**Calculated mean nearest-neighbour distance and density for crystals that contain strontium**

We calculate the mean nearest-neighbour distance and density of 11 crystals that contain strontium with rigid-ion Morse, running LAMMPS 22 Jul 2025, and collect the results in this table. The calculations do not produce the mean atomic mass. We compute it from the formula.

```
crystal,structure,mean atomic mass (u),mean nearest-neighbour distance (Å),density (g/cm³)
SrAl4O7,C2/c,26,1.78,3.4
SrLi2SiO4,P3_121,24,1.82,3.4
SrCaTi2O6,Imm2,32,2.07,4.5
SrCaTiSnO6,I-4,39,2.08,5.3
Sr2CaTi2O7,I4mm,35,2.09,4.6
Ba3Sr5Ti8O24,P4/mmm,40,2.13,5.4
BaSrTi2O6,R-3m,42,2.14,5.6
Ba2SrZrTi2O9,P-3m1,46,2.16,5.8
Sr4ZrSn3O12,P4/m,49,2.17,6.1
Sr2Li2Mg2O5,P-3m1,29,2.21,4.1
SrO,CsCl type,52,2.68,5.8
```

Crystals with a larger mean nearest-neighbour distance mostly have a higher mean atomic mass as well. The tendency does not hold for Sr2Li2Mg2O5 and Ba3Sr5Ti8O24. Although Sr2Li2Mg2O5 has a larger mean nearest-neighbour distance (2.21 Å, against 2.13 Å for Ba3Sr5Ti8O24), its mean atomic mass of 29 u is lower than the 40 u of Ba3Sr5Ti8O24.